For each of 15 point defects in crystals that contain copper, the table gives change in volume per atom and distance to the site's neighbours. Values are results of PBEsol calculations carried out with the unnamed code.

```json
[
  {"crystal": "Ni3Cu3Sn2", "crystal structure": "Pm", "defect": "12.5% Cd", "change in volume (%)": -0.26, "mean distance to neighbours (Å)": 2.6677},
  {"crystal": "CuAgHgGeTe4", "crystal structure": "I-4", "defect": "Ga-doped, cell of 32 atoms", "change in volume (%)": -0.34, "mean distance to neighbours (Å)": 2.6316},
  {"crystal": "CuPt7", "crystal structure": "Fm-3m", "defect": "Co-doped, cell of 32 atoms", "change in volume (%)": 0.00, "mean distance to neighbours (Å)": 2.7356},
  {"crystal": "CuPN2", "crystal structure": "I-42d", "defect": "6.25% Mo", "change in volume (%)": 1.68, "mean distance to neighbours (Å)": 1.9164},
  {"crystal": "Ni2Cu3", "crystal structure": "R-3m", "defect": "25% Pt", "change in volume (%)": 6.38, "mean distance to neighbours (Å)": 2.6177},
  {"crystal": "NiCuPd4Sn2", "crystal structure": "Pmmm", "defect": "Zn-doped, cell of 32 atoms", "change in volume (%)": 1.11, "mean distance to neighbours (Å)": 2.7446},
  {"crystal": "InCuSe2", "crystal structure": "I-42d", "defect": "Li-doped, cell of 40 atoms", "change in volume (%)": -1.40, "mean distance to neighbours (Å)": 2.5015},
  {"crystal": "GaCuSe2", "crystal structure": "I-42d", "defect": "Mo-doped, cell of 32 atoms", "change in volume (%)": 2.08, "mean distance to neighbours (Å)": 2.4019},
  {"crystal": "AlGaCu2S4", "crystal structure": "I-42m", "defect": "Cl-doped, cell of 32 atoms", "change in volume (%)": 1.95, "mean distance to neighbours (Å)": 2.5510},
  {"crystal": "Cu2HgGeS4", "crystal structure": "Pmn2_1", "defect": "Si-doped, cell of 32 atoms", "change in volume (%)": -0.95, "mean distance to neighbours (Å)": 2.1616},
  {"crystal": "Cu2AgPS4", "crystal structure": "I-42m", "defect": "Cd-doped, cell of 32 atoms", "change in volume (%)": 3.37, "mean distance to neighbours (Å)": 2.5028},
  {"crystal": "GaCuTe2", "crystal structure": "I-42d", "defect": "10% Ge", "change in volume (%)": 0.74, "mean distance to neighbours (Å)": 2.7419},
  {"crystal": "ScInCu2O4", "crystal structure": "P-3m1", "defect": "Zn-doped, −1% biaxial strain in the (0001) plane, cell of 32 atoms", "change in volume (%)": -0.61, "mean distance to neighbours (Å)": 2.1198},
  {"crystal": "ZnCu2SiS4", "crystal structure": "Pmn2_1", "defect": "As-doped, cell of 32 atoms", "change in volume (%)": 1.09, "mean distance to neighbours (Å)": 2.3328},
  {"crystal": "BaScCuSe3", "crystal structure": "Cmcm", "defect": "25% Pb", "change in volume (%)": 5.08, "mean distance to neighbours (Å)": 2.7976}
]
```

In these data the distance to the site's neighbours is not a useful indicator of the change in volume per atom. With almost equal distances to the site's neighbours, 2.6316 Å for Ga-doped CuAgHgGeTe4 and 2.6177 Å for Ni2Cu3 with 25% Pt, the two crystals differ clearly in change in volume per atom, at −0.34 % and 6.38 %.